**Films that contain oxygen: ionisation energy, electron affinity and band gap**

This table gives calculated values of ionisation energy, electron affinity and band gap for 10 films that contain oxygen. The calculations were done with r2SCAN in VASP. A separate method, PBE, was used to relax the crystal structures before these calculations were run.

```
crystal,crystal structure,film,ionisation energy (eV),electron affinity (eV),band gap (eV)
RbLaO2(11-20),R-3m,7.5 Å,3.319,0.7,2.579
ZrO2(010),–,"8 Å, Zr at the surface",3.832,1.3,2.554
Mg3Zn2O5(110),I4/mmm,8.6 Å,5.225,2.6,2.637
Al2CO(11-20),P-6m2,10.4 Å,5.419,2.6,2.772
HfO2(100),Pca2_1,7.9 Å,7.411,2.9,4.522
TaNbO5(010),Cm,3.9 Å,7.056,3.9,3.108
TiO2(010),Pnma,9.4 Å,7.683,4.3,3.341
CaV2O6(110),C2/m,3.5 Å,7.370,4.5,2.919
Ta2O5(010),Cmmm,19.7 Å,5.898,4.6,1.333
LiBiO3(11-20),R-3c,10.9 Å,7.688,7.4,0.294
```

Of the crystals in the table, LiBiO3(11-20) has the highest ionisation energy, at 7.688 eV, and RbLaO2(11-20) has the lowest, at 3.319 eV. The electron affinity and the ionisation energy tend to rise together in this table, although not without exception. Not every pair follows this. The ionisation energy of Ta2O5(010) (5.898 eV) is lower than that of HfO2(100) (7.411 eV), even though Ta2O5(010) has a larger electron affinity, 4.6 eV against 2.9 eV.